The table lists change in volume per atom and distance to the site's neighbours for 15 point defects in crystals that contain aluminium. All values were calculated at the PBEsol level with the unnamed plane-wave code.

```
crystal      crystal structure                      defect  change in volume (%)  mean distance to neighbours (Å)
AlGa5P3N3                 P3m1   C-doped, cell of 36 atoms                  -0.2                           2.0463
Al5Mo                   P6_322  Sn-doped, cell of 36 atoms                   1.4                           2.8402
Al2GaIn3Sb6              P-4m2  Sn-doped, cell of 24 atoms                   1.3                           2.8652
AlIr                 CsCl type                    3.12% Ge                   0.2                           2.5757
GaAlAs2                    R3m  Ge-doped, cell of 28 atoms                   1.0                           2.5024
AlGa4P2N3                  R3m                    11.1% Si                   4.5                           2.3007
Ti4AlRu5                P4/mmm                    12.5% Hf                   1.8                           2.8451
Ti5Al2C3                  R-3m                     11.1% N                  -0.6                           2.0997
Al2Pt             antifluorite  Zn-doped, cell of 24 atoms                   0.1                           2.5855
TiAlCo2                Heusler  Ga-doped, cell of 32 atoms                  -0.1                           2.5044
AlCdBiTe                   R3m  Br-doped, cell of 28 atoms                   1.0                           2.8982
LaAlO3                    Imma  Sn-doped, cell of 40 atoms                   3.2                           2.0080
Al6Ge5                    R-3c  Ga-doped, cell of 66 atoms                   0.0                           2.5715
YAlO3                      R32  Mg-doped, cell of 40 atoms                   1.2                           2.1402
AlAgS2                    P3m1                    5.56% Ge                   0.4                           2.4986
```

Distance to the site's neighbours: maximum 2.8982 Å for Br-doped AlCdBiTe, minimum 2.0080 Å for Sn-doped LaAlO3. In this table, distance to the site's neighbours does not follow change in volume per atom in any clear way.